# Formation energy, density and mean nearest-neighbour distance for a set of crystals that contain antimony

The table lists the formation energy, density and mean nearest-neighbour distance of 21 crystals that contain antimony, calculated with r2SCAN+rVV10 in the unnamed code.

```
crystal           structure  formation energy (eV/atom)  density (g/cm³)  mean nearest-neighbour distance (Å)
Sr2CaZn2Sb2O8        I4/mmm                     -1.9567              5.6                                2.113
Ge2Sb2O5              P-3m1                     -0.7043              6.0                                2.280
Al4Ga2Sb3N3            P3m1                     -0.4019              5.2                                2.207
CuSnSb               Pmn2_1                      0.0668              7.5                                2.579
GeSb2S4               I-4m2                     -0.2276              4.6                                2.691
GeSb2Te2S2              R3m                     -0.1283              5.6                                2.815
ScGeSbTe4               R3m                     -0.5521              5.9                                2.895
Pb2Sb2O5              P-3m1                     -0.9324              8.4                                2.404
Sc4In2Sb3N3            P3m1                     -0.7200              5.3                                2.355
Al4SbAsP2             I-42m                     -0.5333              3.3                                2.436
Sr2CaCu2Sb2O8        I4/mmm                     -1.8493              5.6                                2.101
In3SbAsP               Imm2                     -0.2697              5.4                                2.640
PtSnSb               Pmn2_1                     -0.4908             10.4                                2.661
GaBSb2                P-6m2                      0.8424              4.8                                2.368
GeSb2Te4              I-4m2                      0.0073              6.3                                2.988
InNiSb         half-Heusler                     -0.1919              8.3                                2.680
GaInSbP                  Cm                     -0.2101              5.2                                2.494
Cu3SbTe4              I-42m                     -0.0626              6.2                                2.582
Ge2BiSbS5               R3m                     -0.2950              5.0                                2.622
InPd4Sn2Sb           I4/mmm                     -0.2468              9.2                                2.717
SiSnSb2                 R3m                      0.2389              4.6                                2.647
```

Density varies independently of mean nearest-neighbour distance across the listed crystals, as far as the table shows. Averaged over the 4 crystals that contain tin, the density is 7.9 g/cm³. The other crystals average 5.7 g/cm³. Such calculations give no indication of whether every crystal here can be made. Some are hypothetical.